Calculated density of states near the Fermi level, distance to the site's neighbours and change in volume per atom for point defects in crystals that contain oxygen

The density of states near the Fermi level, distance to the site's neighbours and change in volume per atom in this table come from HSE06 calculations in the unnamed plane-wave code and cover 10 point defects in crystals that contain oxygen.

| crystal | crystal structure | defect | DOS within 0.4 eV of the Fermi level (states/eV per atom) | mean distance to neighbours (Å) | change in volume (%) |
|---|---|---|---|---|---|
| CaCu2O3 | Pmmn | 16.7% H | 0.1 | 1.63 | -3.20 |
| SrCuO2 | P4/mmm | 12.5% Sb | 0.1 | 2.04 | 2.90 |
| Nb4O5 | P4_2/nmc | 10% N | 0.2 | 2.12 | -0.41 |
| BaRuO3 | P6_3mc | 16.7% F | 0.2 | 2.17 | 0.44 |
| Sr2Cu3O5 | Cmmm | Ag-doped, cell of 40 atoms | 0.2 | 2.22 | 0.72 |
| Ti2O | CdI2 type | Mo-doped, cell of 27 atoms | 0.3 | 2.22 | 0.03 |
| Sr2RuO4 | I4/mmm | 5% Cl | 0.2 | 2.27 | 4.83 |
| Zr4O | R-3 | Cl-doped, cell of 30 atoms | 0.5 | 2.45 | 2.42 |
| Ti5Ge3O | P6_3/mcm | Mn-doped, cell of 36 atoms | 0.4 | 2.54 | -1.30 |
| Sr6TaO8 | Fm-3m | Na-doped, cell of 30 atoms | 0.1 | 2.61 | -2.21 |

I see no clear relation between change in volume per atom and density of states near the Fermi level in this table.